### Point defects in crystals that contain copper: calculated outward shift of the neighbours, density of states near the Fermi level and maximum atomic spin moment

For 6 point defects in crystals that contain copper, the table reports outward shift of the neighbours, density of states near the Fermi level and maximum atomic spin moment as obtained from calculations with PBEsol. These calculations were carried out in the unnamed code.

\begin{tabular}{lrrrrr}
\hline
crystal & crystal structure & defect & mean outward shift of neighbours (Å) & DOS within 0.4 eV of the Fermi level (states/eV per atom) & max. spin moment of an atom (μB) \\
\hline
Hf2CoCu & P4/mmm & Hf-on-Co antisite, cell of 32 atoms & 0.115 & 0.950 & 0.4 \\
Fe2Co3Cu3 & P4mm & Fe vacancy (next to 4 Co and 8 Cu), cell of 31 atoms & -0.027 & 0.909 & 2.7 \\
AlCoCu2 & R-3m & Cu vacancy, cell of 35 atoms & -0.025 & 0.698 & 1.7 \\
FeCu2Se2S & P3m1 & Se vacancy (site 2 of 4), cell of 35 atoms & -0.671 & 0.606 & 2.6 \\
La2CoCuO6 & R-3 & La-on-Co antisite, cell of 40 atoms & 0.303 & 0.509 & 0.9 \\
Al2CoCu & P4/mmm & Al-on-Cu antisite, cell of 32 atoms & 0.019 & 0.407 & 0.3 \\
\hline
\end{tabular}

The outward shift of the neighbours ranges from -0.671 Å for the Se vacancy in FeCu2Se2S to 0.303 Å for the La-on-Co antisite in La2CoCuO6. Crystals with a larger outward shift of the neighbours tend to have a smaller maximum atomic spin moment. A counterexample is found in the La-on-Co antisite in La2CoCuO6 and the Al-on-Cu antisite in Al2CoCu. With 0.303 Å against 0.019 Å, the La-on-Co antisite in La2CoCuO6 has the larger outward shift of the neighbours. With 0.9 μB against 0.3 μB, its maximum atomic spin moment is still larger than that of the Al-on-Cu antisite in Al2CoCu.